Here are minimum direct gap and density for 10 crystals of two elements. The calculations used rev-vdW-DF2 and were carried out in VASP 6.6.1.

| crystal | minimum direct gap (eV) | density (g/cm³) |
|---|---|---|
| SiGe (Pmm2) | 0.58 | 3.814 |
| TeBr2 (rutile) | 0.64 | 3.921 |
| AgCl (Cmcm) | 1.86 | 5.937 |
| GaN (wurtzite) | 1.80 | 6.008 |
| CaTe (rock salt) | 2.57 | 4.373 |
| TeCl2 (rutile) | 0.74 | 2.896 |
| KI (Cmcm) | 3.64 | 3.385 |
| WS3 (P-42_1m) | 1.12 | 3.756 |
| PbO (wurtzite) | 2.04 | 8.576 |
| TeCl4 (I4_1/amd) | 2.90 | 3.050 |

The density ranges from 2.896 g/cm³ for TeCl2 to 8.576 g/cm³ for PbO. Sorting by minimum direct gap gives no clear order in density. The 4 crystals that contain tellurium have a mean density of 3.560 g/cm³. The others have a mean of 5.246 g/cm³.